Crystals of space group Fm-3m that contain chlorine, with band gaps

Listed: band gaps of 13 crystals of space group Fm-3m that contain chlorine, computed with PBE in VASP. Structures were relaxed beforehand with PBEsol, not with the method used here. No calculation was needed for the mean atomic mass, which follows directly from the formula. Measured band gaps are usually larger than those calculated with PBE.

\begin{tabular}{lrr}
\hline
crystal & band gap (eV) & mean atomic mass (u) \\
\hline
Cs2HfCl6 & 4.193 & 73.00 \\
Cs2ScTlCl6 & 3.326 & 72.79 \\
Rb2ScTlCl6 & 3.231 & 63.30 \\
Rb2SnCl6 & 2.506 & 55.82 \\
K2SnCl6 & 2.449 & 45.51 \\
Cs2TiCl6 & 2.264 & 58.49 \\
MgAg6Cl8 & 1.164 & 63.67 \\
K2ReCl6 & 0.884 & 53.01 \\
K2GaAgCl6 & 0.737 & 46.85 \\
K2MoCl6 & 0.000 & 42.98 \\
K2TaCl6 & 0.000 & 52.43 \\
K2WCl6 & 0.000 & 52.75 \\
Rb2SbCl6 & 0.000 & 56.16 \\
\hline
\end{tabular}

A close match in mean atomic mass is found for Rb2SnCl6 and Rb2SbCl6, at 55.82 u and 56.16 u. In band gap they are clearly apart, at 2.506 eV and 0.000 eV. A higher mean atomic mass mostly goes with a larger band gap here.

Compare Rb2SbCl6 (mean atomic mass 56.16 u, band gap 0.000 eV) with K2SnCl6 (mean atomic mass 45.51 u, band gap 2.449 eV). Rb2SbCl6 has the higher mean atomic mass, yet the smaller band gap. The 3 crystals that contain caesium have a mean band gap of 3.261 eV, the others a mean of 1.097 eV.